Calculations with optB88-vdW in VASP have given us the effective electron mass and band gap of 12 crystals of space group C2/m, which are set out in the table below. The geometries entering these calculations come from an earlier relaxation with PBEsol. No calculation stands behind the mean atomic mass, which we obtained from the formula of each crystal.

```
crystal    mean atomic mass (u)  electron mass (mₑ)  band gap (eV)
ScInN2                    46.95                0.47            1.5
Lu2Sn2O7                  63.58                0.39            2.6
Hf3SiO8                   57.63                0.71            2.8
Sc3Al2N5                  25.89                0.33            0.5
ScGaO3                    32.54                1.19            4.1
Al2O3                     20.39                0.39            4.7
Lu2Pb2O7                  79.67                0.31            1.1
Sr2ZrHfO6                 54.09                0.63            3.9
LuAl2GaO6                 39.47                0.39            3.8
SiSn3O8                   42.68                0.23            1.5
Lu2C2O7                   44.18                0.97            4.2
SiGe3O8                   31.16                0.29            2.2
```

Of all the entries, Al2O3 shows the largest band gap, namely 4.7 eV, and Sc3Al2N5 the smallest, namely 0.5 eV. There is a general tendency for the effective electron mass to be larger where the band gap is larger, even if not every crystal follows it. This tendency does not hold everywhere. Al2O3 has a larger band gap than Hf3SiO8 (4.7 eV against 2.8 eV), yet its effective electron mass of 0.39 mₑ is smaller than the 0.71 mₑ of Hf3SiO8. The comparison of SiSn3O8 with Sc3Al2N5 also runs against the trend, since SiSn3O8 reaches a larger band gap (1.5 eV versus 0.5 eV) but its effective electron mass (0.23 mₑ) is smaller than that of Sc3Al2N5 (0.33 mₑ).